The table lists Poisson's ratio, Debye temperature and estimated Vickers hardness for 8 crystals that contain arsenic. All values were calculated with MACE-MPA-0+D3(BJ) in MACE.

```
crystal	structure	Poisson's ratio	elastic Debye temperature (K)	estimated Vickers hardness (GPa)
Ga4Sb2AsP	Pm	0.282	289.77	5
Ga6SbAs2P3	Cm	0.282	333.72	6
Ga2SbAs	Pmc2_1	0.284	267.26	5
AlGa5Sb4As2	C2	0.291	256.23	4
Ga2InSb2As	Cm	0.307	218.96	3
GaAlAs2	Pmn2_1	0.308	332.85	5
GaIn3AsP3	Pm	0.321	276.78	4
Al4As3P	P-43m	0.323	393.20	6
```

Crystals that contain antimony number 5. Their Poisson's ratio averages 0.289. The rest average 0.317. The Poisson's ratio does not follow the Debye temperature in any clear way here.